# Crystals of space group Pmmm: calculated mean nearest-neighbour distance, lattice parameter b, density and formation energy

The following table gives calculated values of mean nearest-neighbour distance, lattice parameter b, density and formation energy for 7 crystals of space group Pmmm. The calculations were carried out in VASP 6.6.1 at the optB88-vdW level.

| crystal | mean nearest-neighbour distance (Å) | b (Å) | density (g/cm³) | formation energy (eV/atom) |
|---|---|---|---|---|
| Al4CoNi2Cu | 2.494 | 5.77 | 5.92 | −0.53 |
| Ti2SiGe | 2.626 | 3.76 | 5.21 | −0.44 |
| AlCuAgPt | 2.658 | 3.89 | 11.03 | −0.36 |
| FeNiPt2 | 2.665 | 3.68 | 15.29 | −0.18 |
| TaW2Mo | 2.770 | 4.52 | 16.25 | −0.11 |
| TaVW2 | 2.743 | 4.48 | 15.66 | −0.06 |
| ZnSnB4 | 2.064 | 3.93 | 5.73 | 0.50 |

- At the upper end of the mean nearest-neighbour distance values stands TaW2Mo with 2.770 Å, and at the lower end stands ZnSnB4 with 2.064 Å.
- As a rule, though not without exceptions, the crystals with a higher density are also those with a larger mean nearest-neighbour distance.
- Not all crystals follow the trend, as Al4CoNi2Cu and Ti2SiGe show. The density is higher for Al4CoNi2Cu (5.92 g/cm³ versus 5.21 g/cm³), but the mean nearest-neighbour distance of Al4CoNi2Cu, 2.494 Å, is smaller than that of Ti2SiGe, 2.626 Å.